Crystals that contain indium: density and formation energy

The table below lists the density and formation energy of 6 crystals that contain indium, all calculated with PBEsol+SOC in VASP.

```
crystal           density (g/cm³)  formation energy (eV/atom)
InBi2 (P6/mmm)              9.672                       0.016
Ti3InC (Pm-3m)              6.063                      -0.627
LiIn (CsCl type)            5.439                      -0.312
LiIn (R-3m)                 4.879                      -0.197
Sc3InC (Pm-3m)              4.752                      -0.728
Mg3InC (Pm-3m)              3.755                       0.124
```

At the top end of the density range sits InBi2 with 9.672 g/cm³, and at the bottom end sits Mg3InC with 3.755 g/cm³. No clear pattern connects formation energy with density across the table. The 3 crystals that contain carbon have a mean density of 4.857 g/cm³. The rest average 6.663 g/cm³.